Volume per atom and density of crystals that contain rhodium

Using PBE in VASP, we calculated the volume per atom and density of 11 crystals that contain rhodium, and the results are listed below. Unlike the other columns, the mean atomic mass comes straight from the formula rather than from the calculations.

```
crystal                     volume per atom (Å³)  mean atomic mass (u)  density (g/cm³)
Rh16H (P-6m2)                               13.5                 96.92             11.9
RhOs (R-3m)                                 14.1                146.57             17.2
Rh2Re (P6/mmm)                              14.4                130.68             15.1
Pt3Rh5 (I4/mmm)                             14.6                137.47             15.6
Rh2Ru (P4/mmm)                              15.0                102.30             11.4
NaRh (P1)                                   16.8                 62.95              6.2
Al3Rh2 (P4mm)                               17.0                 57.35              5.6
AgRh4 (Im-3m)                               18.9                103.90              9.2
Al3Rh2 (Pn-3m)                              18.9                 57.35              5.0
CsRh2 (cubic Laves)                         21.9                112.91              8.6
PtRhSe3 (cubic perovskite)                  23.7                106.98              7.5
```

Crystals with a larger volume per atom tend to have a lower density, though there are exceptions. Exceptions exist. For CsRh2, the volume per atom is 21.9 Å³ and the density 8.6 g/cm³, for Al3Rh2 (P4mm) they are 17.0 Å³ and 5.6 g/cm³, so the volume per atom of CsRh2 is larger while its density is higher. Comparing CsRh2 and Al3Rh2 (P4mm), CsRh2 needs more volume per atom but still ends up denser. The heavier atoms of CsRh2 (112.91 u on average, versus 57.35 u) are what does it, since density is mean atomic mass divided by volume per atom. A further exception is AgRh4 compared with NaRh. Its volume per atom is larger, 18.9 Å³ against 16.8 Å³, but its density of 9.2 g/cm³ is higher than the 6.2 g/cm³ of NaRh. AgRh4 has the larger volume per atom, yet it is denser than NaRh. Its atoms are heavier on average, 103.90 u compared with 62.95 u, and that fully accounts for the result, because density is mean atomic mass over volume per atom. For volume per atom, the extremes are PtRhSe3 (23.7 Å³), with the largest value, and Rh16H (13.5 Å³), with the smallest value.